Computed values for gallium-doped crystals: distance to the site's neighbours, maximum atomic spin moment and maximum gap near the Fermi level

The table lists the distance to the site's neighbours, maximum atomic spin moment and maximum gap near the Fermi level of 8 gallium-doped crystals. The values were calculated with PBEsol in VASP.

```
crystal    crystal structure                             defect  mean distance to neighbours (Å)  max. spin moment of an atom (μB)  max. gap near the Fermi level (eV)
SiO2              P2_12_12_1         Ga-doped, cell of 24 atoms                            1.821                             0.119                               5.170
SiGeO4                C222_1         Ga-doped, cell of 24 atoms                            1.821                             0.142                               4.210
Ti2ZnCdO6                 R3         Ga-doped, cell of 40 atoms                            2.055                             0.107                               2.975
Zn2SiO4                I-42d         Ga-doped, cell of 28 atoms                            1.839                             0.104                               2.426
Na2CdSiO4             C222_1         Ga-doped, cell of 32 atoms                            1.846                             0.129                               2.285
LaCrO3                  R-3c         Ga-doped, cell of 40 atoms                            1.966                             2.578                               1.296
Cs2NiO2               I4/mmm         Ga-doped, cell of 25 atoms                            1.687                             1.086                               0.931
CrGeTe3                    –  Ga-doped, sheet, cell of 30 atoms                            2.828                             2.997                               0.213
```

The maximum gap near the Fermi level ranges from 0.213 eV for Ga-doped CrGeTe3 to 5.170 eV for Ga-doped SiO2. Crystals with a larger maximum atomic spin moment mostly have a smaller maximum gap near the Fermi level. Compare Ga-doped SiO2 and Ga-doped Zn2SiO4. The maximum atomic spin moment is 0.119 μB for Ga-doped SiO2 and 0.104 μB for Ga-doped Zn2SiO4. The maximum gap near the Fermi level is 5.170 eV for Ga-doped SiO2 and 2.426 eV for Ga-doped Zn2SiO4. So Ga-doped SiO2 has the larger maximum atomic spin moment but the larger maximum gap near the Fermi level. The table holds 4 crystals that contain silicon. The mean maximum gap near the Fermi level is 3.523 eV for these and 1.354 eV for the rest.